# Crystals of three elements: volume per atom and longitudinal speed of sound

Below are volume per atom and longitudinal speed of sound for 12 crystals of three elements. The values come from MACE-MPA-0 calculations run in MACE 0.3.16.

| crystal | structure | volume per atom (Å³) | longitudinal speed of sound (km/s) |
|---|---|---|---|
| GaIn2P3 | Cm | 24.739 | 5.1 |
| Mg2CdPb | Pmm2 | 24.348 | 2.7 |
| LaNiPd4 | Cmmm | 18.172 | 4.3 |
| AlInO3 | Cc | 15.528 | 5.7 |
| Mg3Cd5O8 | Pm | 15.001 | 4.9 |
| Zn6CdO7 | Imm2 | 12.979 | 5.5 |
| HfNbNi6 | P-6m2 | 12.671 | 5.6 |
| Co4SiGe3 | R3 | 11.960 | 6.0 |
| Ir3WO8 | Immm | 11.401 | 5.8 |
| ZrHfO4 | R-3m | 11.160 | 6.6 |
| ScGaO3 | R3c | 10.955 | 7.4 |
| Cr8CN3 | C222 | 9.579 | 7.0 |

Sorting by volume per atom brings out an inverse trend. A larger volume per atom generally means a lower longitudinal speed of sound. GaIn2P3 and LaNiPd4 go against this. GaIn2P3 has the larger volume per atom (24.739 Å³ against 18.172 Å³), yet its longitudinal speed of sound is higher: 5.1 km/s against 4.3 km/s. Likewise, AlInO3 does not follow the rule when set against Zn6CdO7. Its volume per atom is larger (15.528 Å³ against 12.979 Å³), but its longitudinal speed of sound is higher (5.7 km/s against 5.5 km/s). The volume per atom of GaIn2P3 (24.739 Å³) hardly differs from that of Mg2CdPb (24.348 Å³). Their longitudinal speed of sound, at 5.1 km/s and 2.7 km/s, differs a good deal.